## Calculated mean nearest-neighbour distance and density of crystals that contain molybdenum

Listed below are 11 crystals that contain molybdenum with their mean nearest-neighbour distance and density. These are calculated values, obtained with PBE+D3(BJ) in GPAW. The mean atomic mass in the table is not a result of the calculations. It follows directly from the formula.

```
crystal      structure  mean atomic mass (u)  mean nearest-neighbour distance (Å)  density (g/cm³)
NbMoS4            P2/m                  52.8                                 2.43             4.90
ReMo3S8          P-6m2                  60.9                                 2.40             5.91
Nb3MoSe3S5          Pm                  64.3                                 2.47             5.56
Mo4Te3S5            Pm                  77.2                                 2.48             6.49
Mo3TeSe4S           Cm                  84.8                                 2.50             7.03
NbMoTe2Se2       P-6m2                 100.3                                 2.66             7.47
MoTeSe          P2_1/m                 100.8                                 2.60             7.55
MoTeSe              Pm                 100.8                                 2.62             7.55
W2Mo2TeSe7        P3m1                 103.3                                 2.55             8.48
W2Mo2Te3Se5       P3m1                 111.4                                 2.58             8.70
W3MoTe2Se6        P3m1                 114.7                                 2.57             9.16
```

There is a general tendency for the mean nearest-neighbour distance to be larger where the mean atomic mass is higher. For W3MoTe2Se6 and NbMoTe2Se2 the tendency is reversed. The mean atomic mass is 114.7 u for W3MoTe2Se6 and 100.3 u for NbMoTe2Se2, while the mean nearest-neighbour distance is 2.57 Å and 2.66 Å, so that the mean nearest-neighbour distance of W3MoTe2Se6 is smaller despite its higher mean atomic mass. Likewise, W2Mo2Te3Se5 has a higher mean atomic mass than MoTeSe (Pm), at 111.4 u against 100.8 u, but a smaller mean nearest-neighbour distance, at 2.58 Å against 2.62 Å.